Calculated density of states near the Fermi level and shear modulus of crystals that contain hafnium

Here we give the density of states near the Fermi level and shear modulus of 10 crystals that contain hafnium. The values come from r2SCAN calculations in the unnamed code.

```
crystal     structure  DOS within 0.2 eV of the Fermi level (states/eV per atom)  shear modulus (GPa)
HfNbV2N4        P-6m2                                                       0.24                  186
Zr2HfCN2       I4/mmm                                                       0.24                  183
HfTa3Al2C2       P3m1                                                       0.30                  131
HfTi3C4        P4/mmm                                                       0.14                  190
ZrHf2TaN4       I-4m2                                                       0.35                  158
HfB2           P6/mmm                                                       0.10                  253
ZrHfN2         P4/mmm                                                       0.31                  162
Hf2TiC2N         P3m1                                                       0.20                  196
HfVMoC2           R3m                                                       0.29                  143
HfNbB4         P6/mmm                                                       0.22                  236
```

In most cases, a crystal with a higher density of states near the Fermi level has a lower shear modulus. This is a tendency, not a law. Among the departures from this tendency is ZrHf2TaN4. Its density of states near the Fermi level of 0.35 states/eV per atom exceeds the 0.30 states/eV per atom of HfTa3Al2C2, whereas its shear modulus (158 GPa) is higher than the 131 GPa found for HfTa3Al2C2. The same happens with ZrHfN2 and HfVMoC2. Here ZrHfN2 has the higher density of states near the Fermi level (0.31 states/eV per atom, while HfVMoC2 has 0.29 states/eV per atom). Still, ZrHfN2 has the higher shear modulus: 162 GPa against 143 GPa.

Not every crystal here may be possible to make. Calculations of this kind cannot tell, and some are known only on paper.